# Crystals that contain selenium: formation energy, mean nearest-neighbour distance and maximum zone-centre phonon frequency without LO shift

For 12 crystals that contain selenium, formation energy, mean nearest-neighbour distance and maximum zone-centre phonon frequency without LO shift were calculated with PET-OMat-S using UPET. The results are listed below.

```
crystal      structure  formation energy (eV/atom)  mean nearest-neighbour distance (Å)  max. phonon at Γ, no LO shift (cm⁻¹)
V2Se5             Cmmm                       -0.27                                 2.40                                   242
LiCrSeS            R3m                       -0.91                                 2.50                                   304
Hg3PbTe2Se2        R3m                       -0.11                                 3.00                                   122
Mo6PbSe4S4         P-1                       -0.62                                 2.49                                   408
Nb2ZnSe6      P4_2/mnm                       -0.48                                 2.56                                   255
Zn5HgTeSe5        P3m1                       -0.56                                 2.52                                   223
Cd2TeSe           P3m1                       -0.53                                 2.74                                   162
CdHgSnSe3         P3m1                       -0.34                                 2.74                                   164
Zn2Pb3Se2S3         Cm                       -0.55                                 2.51                                   312
ZnCu2SnSe3S         Cm                       -0.41                                 2.38                                   288
Zn3Cd3SeS5        P3m1                       -0.69                                 2.42                                   318
Zn3TeSe2         P-3m1                       -0.32                                 2.72                                   158
```

Hg3PbTe2Se2 has the largest mean nearest-neighbour distance, 3.00 Å, and ZnCu2SnSe3S the smallest, 2.38 Å. The table shows a tendency for mean nearest-neighbour distance to be smaller where maximum zone-centre phonon frequency without LO shift is higher. Compare Zn2Pb3Se2S3 and V2Se5: Zn2Pb3Se2S3 has the higher maximum zone-centre phonon frequency without LO shift (312 cm⁻¹, 242 cm⁻¹), yet its mean nearest-neighbour distance of 2.51 Å is larger than that of V2Se5, 2.40 Å.